**Density, minimum direct gap and mean nearest-neighbour distance in a set of crystals that contain phosphorus**

The table lists 11 crystals that contain phosphorus with their density, minimum direct gap and mean nearest-neighbour distance. All values were calculated with PBEsol in the unnamed plane-wave code.

<table>
<tr><th>crystal</th><th>density (g/cm³)</th><th>minimum direct gap (eV)</th><th>mean nearest-neighbour distance (Å)</th></tr>
<tr><td>HgP4 (P2_1/c)</td><td>5.173</td><td>0.436</td><td>2.25</td></tr>
<tr><td>AlGa3P4 (Amm2)</td><td>3.698</td><td>1.494</td><td>2.36</td></tr>
<tr><td>Al5GaP6 (Cm)</td><td>2.647</td><td>1.613</td><td>2.37</td></tr>
<tr><td>ZnSnP2 (P-4m2)</td><td>4.588</td><td>0.538</td><td>2.40</td></tr>
<tr><td>MgGeAsP (I2_12_12_1)</td><td>3.629</td><td>1.157</td><td>2.41</td></tr>
<tr><td>SiSnPb2P4 (I-4)</td><td>5.974</td><td>0.564</td><td>2.44</td></tr>
<tr><td>InAgPBr (I2_12_12_1)</td><td>5.015</td><td>0.447</td><td>2.51</td></tr>
<tr><td>GaIn3As2P2 (P-4m2)</td><td>5.129</td><td>0.171</td><td>2.52</td></tr>
<tr><td>CaLiP (P-62m)</td><td>2.293</td><td>1.278</td><td>2.74</td></tr>
<tr><td>Ba8P4H2O (I4/mmm)</td><td>4.811</td><td>0.565</td><td>2.76</td></tr>
<tr><td>Ba4P2O (Cmce)</td><td>4.864</td><td>0.907</td><td>2.84</td></tr>
</table>

The minimum direct gap ranges from 0.171 eV for GaIn3As2P2 to 1.613 eV for Al5GaP6. Here density and minimum direct gap mostly move in opposite directions. A higher density usually comes with a smaller minimum direct gap. SiSnPb2P4 is an exception. Its density is higher than that of InAgPBr (5.974 g/cm³ against 5.015 g/cm³). Yet its minimum direct gap is larger: 0.564 eV against 0.447 eV.